## The maximum gap near the Fermi level and maximum atomic spin moment of point defects in crystals that contain hafnium

Calculations with AM05 in VASP provide the maximum gap near the Fermi level and maximum atomic spin moment of 9 point defects in crystals that contain hafnium, which are set out in the table below. The crystal structures used in these calculations had previously been relaxed with PBE.

| crystal | crystal structure | defect | max. gap near the Fermi level (eV) | max. spin moment of an atom (μB) |
|---|---|---|---|---|
| Li2HfWO6 | R3 | Pd-doped, cell of 40 atoms | 0.65 | 0.748 |
| HfSiO4 | I4_1/amd | Si vacancy, cell of 35 atoms | 4.28 | 0.698 |
| Zr3HfO8 | Amm2 | Ta-doped, cell of 24 atoms | 3.85 | 0.589 |
| Zr2HfTiSi4O16 | C2 | Si vacancy (site 1 of 3), cell of 23 atoms | 2.28 | 0.577 |
| Na3HfF8 | Cmcm | H interstitial, cell of 25 atoms | 5.63 | 0.447 |
| HfGe5N8 | Pm | C-doped, cell of 28 atoms | 0.35 | 0.384 |
| Hf3TiO8 | P-43m | Ta-doped, cell of 48 atoms | 3.45 | 0.302 |
| HfGeO4 | I4_1/a | Al-doped, cell of 24 atoms | 4.03 | 0.104 |
| Hf2SiGeO8 | I-4 | In-doped, cell of 24 atoms | 3.60 | 0.084 |

The maximum atomic spin moment offers little guidance as to the maximum gap near the Fermi level here, since the two show no clear connection across the table. The 3 crystals that contain germanium have a mean maximum atomic spin moment of 0.191 μB, while the remaining ones have a mean of 0.560 μB. Of all the crystals listed, Pd-doped Li2HfWO6 shows the largest maximum atomic spin moment (0.748 μB), while the smallest maximum atomic spin moment belongs to In-doped Hf2SiGeO8 (0.084 μB).